The table lists the minimum optical phonon frequency and mean nearest-neighbour distance of 12 crystals of space group Pmc2_1, calculated with MACE-MPA-0 in MACE.

\begin{tabular}{lrr}
\hline
crystal & min. optical phonon at Γ (cm⁻¹) & mean nearest-neighbour distance (Å) \\
\hline
InCuSnO4 & -165.85 & 2.1195 \\
HgSnH2O4 & 10.04 & 1.4564 \\
FeMoB2 & 111.13 & 1.9772 \\
FeCo2WP2 & 98.54 & 2.2293 \\
SrSc2HfO6 & 87.88 & 2.1173 \\
NbGaO4 & -47.50 & 1.9793 \\
VPt2Si3 & 49.45 & 2.4494 \\
Ta2NbP3 & 34.16 & 2.4677 \\
PdPtSi2 & 45.66 & 2.4414 \\
ZrWSi2 & 39.33 & 2.5068 \\
AlNi2As & 105.03 & 2.3624 \\
TiVO4 & 18.31 & 1.8238 \\
\hline
\end{tabular}

The data give no clear link between the minimum optical phonon frequency and the mean nearest-neighbour distance. The minimum optical phonon frequency ranges from -165.85 cm⁻¹ for InCuSnO4 to 111.13 cm⁻¹ for FeMoB2. The mean minimum optical phonon frequency is -19.42 cm⁻¹ among the 5 crystals that contain oxygen, compared with 69.04 cm⁻¹ among the others. Although the mean nearest-neighbour distance of FeMoB2 (1.9772 Å) almost equals that of NbGaO4 (1.9793 Å), their minimum optical phonon frequencies differ clearly: 111.13 cm⁻¹ against -47.50 cm⁻¹. Where the table gives a negative frequency, the mode is in fact imaginary. The structure then does not sit at a stable point in this form.